# Table of volume per atom, density and formation energy for crystals of space group Pnma that contain nickel

I calculated the volume per atom, density and formation energy of 8 crystals of space group Pnma that contain nickel with r2SCAN, using the unnamed code, and collected the results in the following table.

| crystal | volume per atom (Å³) | density (g/cm³) | formation energy (eV/atom) |
|---|---|---|---|
| ThNi | 21.546 | 11.20 | -0.392 |
| Ni3Sn2 | 14.851 | 9.25 | -0.217 |
| NiGe | 13.290 | 8.20 | -0.264 |
| TiNiGe | 13.708 | 7.24 | -0.707 |
| NiSi | 11.896 | 6.06 | -0.477 |
| TiNiSi | 12.956 | 5.75 | -0.872 |
| MgNi2P | 12.544 | 5.71 | -0.576 |
| Ni2GeO4F2 | 10.269 | 5.25 | -1.564 |

When the crystals were compared, those with a larger volume per atom mostly also had a higher density. The trend was broken by TiNiGe and NiGe: although the volume per atom of TiNiGe (13.708 Å³) was larger than that of NiGe (13.290 Å³), its density (7.24 g/cm³) was lower than that of NiGe (8.20 g/cm³).

Each density followed from the mean atomic mass divided by the volume per atom. Since the masses were in u and the volumes in Å³, the values were multiplied by 1.6605 to get g/cm³. The largest volume per atom in the table was found for ThNi, at 21.546 Å³, while the smallest volume per atom was that of Ni2GeO4F2, at 10.269 Å³.